The table lists the defect formation energy and maximum shift of a host atom of 7 point defects in crystals that contain fluorine, calculated with PBEsol in Quantum ESPRESSO 7.5.

| crystal | crystal structure | defect | defect formation energy (eV) | max. shift of a host atom (Å) |
|---|---|---|---|---|
| Ba3CdF8 | Pm | Ba vacancy (site 1 of 3), cell of 23 atoms | 12.579 | 0.4 |
| Mg3NF3 | Pm-3m | N vacancy, cell of 27 atoms | 5.987 | 0.0 |
| CaCdF4 | R-3m | Cd interstitial, cell of 25 atoms | 3.128 | 2.3 |
| TaNbS2F4 | P4/mmm | Nb-on-Ta antisite, cell of 32 atoms | -0.208 | 0.0 |
| LiPtF6 | R-3 | Pt-on-Li antisite, cell of 32 atoms | 4.179 | 0.2 |
| Cs2SiF6 | Fm-3m | Cu interstitial, cell of 37 atoms | 4.078 | 0.0 |
| Li4NF | I4_1/a | N vacancy, cell of 23 atoms | 3.777 | 0.3 |

Within this set, the defect formation energy gives no useful indication of the maximum shift of a host atom. Defect energies are for neutral defects, with atoms exchanged with the pure elements.